**Defect formation energy and gap between filled and empty levels of point defects in crystals that contain magnesium**

For 15 point defects in crystals that contain magnesium, defect formation energy and gap between filled and empty levels were computed using PBE in CP2K, and the results are collected below.

```
crystal    crystal structure                                                                         defect  defect formation energy (eV)  gap between filled and empty levels (eV)
Mg2Zn3S5                 R3m                                      S vacancy (site 1 of 5), cell of 29 atoms                         3.757                                     1.861
MgZnSeS                 P3m1                           Se vacancy (next to 1 Mg and 3 Zn), cell of 47 atoms                         3.536                                     1.304
Mg5ZnO6                 C2/m                                     O vacancy (next to 6 Mg), cell of 23 atoms                         6.547                                     1.515
Mg3ZnS4                Pm-3m                                              Zn interstitial, cell of 33 atoms                         2.193                                     0.032
MgZn2O3                 P3m1                                               H interstitial, cell of 37 atoms                         1.225                                     0.000
Mg3ZnO4                Pm-3m                                     O vacancy (next to 6 Mg), cell of 31 atoms                         6.468                                     1.551
Mg2ZnCdO4             P4/mmm                            O vacancy (next to 4 Mg and 2 Zn), cell of 31 atoms                         5.158                                     1.410
MgZn3O4                 P3m1                                              Li interstitial, cell of 33 atoms                         0.242                                     0.000
Mg3Zn2O5                C2/m                            O vacancy (next to 3 Mg and 3 Zn), cell of 29 atoms                         4.820                                     2.328
MgZn4O5                   Cm                                      O vacancy (site 2 of 5), cell of 29 atoms                         4.476                                     1.732
MgZnO2                  R-3m    Li interstitial, −1.6% biaxial strain in the (0001) plane, cell of 29 atoms                         2.928                                     0.000
MgAl4CdO8              F-43m                            O vacancy (next to 3 Al and 1 Cd), cell of 27 atoms                         4.154                                     2.025
MgH4Cl2O2               C2/m                                              Li interstitial, cell of 37 atoms                         1.140                                     0.000
MgMoH2O5                 P-1                                                   Mo vacancy, cell of 35 atoms                        10.903                                     2.287
Mg4SiGe                 R-3m  Ge-on-Si antisite, +1.6% biaxial strain in the (0001) plane, cell of 24 atoms                        -0.335                                     0.021
```

A higher defect formation energy tends to come with a larger gap between filled and empty levels in this set. Not every pair fits. The O vacancy in Mg5ZnO6 has 6.547 eV for the defect formation energy and the O vacancy in MgAl4CdO8 has 4.154 eV, but the gap between filled and empty levels of the O vacancy in Mg5ZnO6 (1.515 eV) is smaller than that of the O vacancy in MgAl4CdO8 (2.025 eV). Likewise for the O vacancy in Mg2ZnCdO4 against the S vacancy in Mg2Zn3S5: the defect formation energy of the O vacancy in Mg2ZnCdO4 is higher, 5.158 eV against 3.757 eV, yet its gap between filled and empty levels is smaller, 1.410 eV against 1.861 eV.

Defect energies are for neutral defects, with atoms exchanged with the pure elements.